The table below holds change in volume per atom and distance to the site's neighbours for 20 point defects in crystals that contain oxygen. All values were calculated with SevenNet-l3i5 using SevenNet.

| crystal | crystal structure | defect | change in volume (%) | mean distance to neighbours (Å) |
|---|---|---|---|---|
| LaAlO3 | R-3c | 25% Pb | 15.17 | 2.3148 |
| Mg3ZnO4 | Pm-3m | 8.33% Bi | 7.59 | 2.3539 |
| NaNO3 | R-3c | Si-doped, cell of 30 atoms | 4.40 | 1.5797 |
| MgCu2O3 | Pmmn | As-doped, cell of 48 atoms | 3.03 | 2.3100 |
| CuPb2TeO6 | I4/m | N-doped, cell of 50 atoms | 2.84 | 1.9962 |
| PbTiO3 | Cmm2 | 25% In, −0.5% biaxial strain in the (110) plane | 2.45 | 2.1449 |
| TiSiO4 | F-43m | Nb-doped, cell of 24 atoms | 2.33 | 1.8735 |
| InBO3 | R-3c | F-doped, cell of 40 atoms | 2.19 | 1.4700 |
| IrO2 | rutile | 12.5% Sb | 1.89 | 2.0338 |
| ScVO4 | I4_1/a | 10% Pb | 1.74 | 2.0598 |
| ZnGaTlO4 | R3m | F-doped, cell of 28 atoms | 1.54 | 2.0412 |
| Si3GeO8 | Cmmm | N-doped, cell of 24 atoms | 1.41 | 1.7883 |
| LaY3O6 | P3m1 | Ca-doped, cell of 40 atoms | 0.49 | 2.3131 |
| WO3 | ReO3 type | N-doped, cell of 32 atoms | 0.34 | 1.9069 |
| HfSiSn2O8 | Cmmm | N-doped, cell of 24 atoms | 0.32 | 1.8275 |
| Sr2TiSnO6 | I4/m | Sb-doped, cell of 40 atoms | 0.26 | 2.0190 |
| Ta3NbO10 | Pmm2 | W-doped, cell of 28 atoms | 0.15 | 2.1170 |
| BaSrHfTaO6 | F-43m | Cr-doped, cell of 40 atoms | -0.59 | 2.0604 |
| BaZrB2O6 | R-3 | Nb-doped, cell of 40 atoms | -1.06 | 2.0309 |
| YBi2ClO4 | P4/mmm | Sn-doped, cell of 32 atoms | -1.27 | 2.1589 |

In this set, distance to the site's neighbours does not follow change in volume per atom in any clear way. Crystals that contain silicon: 3, mean distance to the site's neighbours 1.8298 Å. All others: mean 2.0536 Å.